Take 14 crystals of space group C2/m. Their densities of states near the Fermi level, as listed below, were obtained from r2SCAN calculations in the unnamed code. One point on the geometry. The structures come from an earlier relaxation with PBEsol. One column is different. The mean atomic mass comes from the formula, not from the calculations.

```json
[
  {"crystal": "Ti2CN", "mean atomic mass (u)": 30.44, "DOS within 0.2 eV of the Fermi level (states/eV per atom)": 0.31},
  {"crystal": "Ti3Cr2N5", "mean atomic mass (u)": 31.76, "DOS within 0.2 eV of the Fermi level (states/eV per atom)": 0.26},
  {"crystal": "CaZrCo4Si4", "mean atomic mass (u)": 47.94, "DOS within 0.2 eV of the Fermi level (states/eV per atom)": 0.46},
  {"crystal": "SrZrNi4P4", "mean atomic mass (u)": 53.75, "DOS within 0.2 eV of the Fermi level (states/eV per atom)": 0.31},
  {"crystal": "Fe2Ni", "mean atomic mass (u)": 56.79, "DOS within 0.2 eV of the Fermi level (states/eV per atom)": 0.69},
  {"crystal": "Ni7Pd", "mean atomic mass (u)": 64.66, "DOS within 0.2 eV of the Fermi level (states/eV per atom)": 1.21},
  {"crystal": "ZrTa4C5", "mean atomic mass (u)": 87.51, "DOS within 0.2 eV of the Fermi level (states/eV per atom)": 0.26},
  {"crystal": "AlGaNi4Re2", "mean atomic mass (u)": 87.99, "DOS within 0.2 eV of the Fermi level (states/eV per atom)": 1.05},
  {"crystal": "BaSrRh4Ge4", "mean atomic mass (u)": 92.71, "DOS within 0.2 eV of the Fermi level (states/eV per atom)": 0.25},
  {"crystal": "Cu3AuSn4", "mean atomic mass (u)": 107.81, "DOS within 0.2 eV of the Fermi level (states/eV per atom)": 0.30},
  {"crystal": "WGeSn", "mean atomic mass (u)": 125.06, "DOS within 0.2 eV of the Fermi level (states/eV per atom)": 0.27},
  {"crystal": "PtSnTe4", "mean atomic mass (u)": 137.36, "DOS within 0.2 eV of the Fermi level (states/eV per atom)": 0.38},
  {"crystal": "W6Mo", "mean atomic mass (u)": 171.28, "DOS within 0.2 eV of the Fermi level (states/eV per atom)": 0.42},
  {"crystal": "AgAu5", "mean atomic mass (u)": 182.12, "DOS within 0.2 eV of the Fermi level (states/eV per atom)": 0.26}
]
```

For these crystals, the mean atomic mass and the density of states near the Fermi level show no clear link. Look at the 4 crystals that contain nickel. On average their density of states near the Fermi level is 0.81 states/eV per atom. For the rest it is 0.32 states/eV per atom.